**Band gap and effective hole mass in a set of crystals of three elements**

Below are 9 crystals of three elements. Their band gap and effective hole mass come from PBE calculations carried out in VASP. The formula alone fixes the mean atomic mass, so this column is not a calculated result.

| crystal | structure | band gap (eV) | hole mass (mₑ) | mean atomic mass (u) |
|---|---|---|---|---|
| Pb2TeS | Pm | 0.536 | 0.2 | 143.51 |
| ScIn3N4 | Cm | 0.658 | 0.3 | 55.68 |
| MgCd3Te4 | Amm2 | 0.924 | 0.2 | 108.99 |
| Si2SnC3 | Cm | 0.926 | 0.4 | 35.15 |
| AlInS3 | R-3c | 1.056 | 0.3 | 47.60 |
| NaTaS3 | R3c | 1.058 | 0.9 | 60.02 |
| Al3In2P5 | R3m | 1.380 | 0.3 | 46.55 |
| LiCuO | I4/mmm | 1.479 | 3.2 | 28.83 |
| Al6As5P | P31m | 1.767 | 0.3 | 47.29 |

Comparing any two crystals, the one with the higher mean atomic mass usually has the smaller band gap. NaTaS3 and Si2SnC3 go against this tendency: NaTaS3 has the higher mean atomic mass (60.02 u against 35.15 u), yet its band gap, 1.058 eV, is larger than that of Si2SnC3, 0.926 eV. The 3 crystals that contain aluminium have a mean band gap of 1.401 eV, the others one of 0.930 eV. The mean atomic mass hardly separates AlInS3 from Al6As5P (47.60 u and 47.29 u), while the band gap does: 1.056 eV for AlInS3, 1.767 eV for Al6As5P.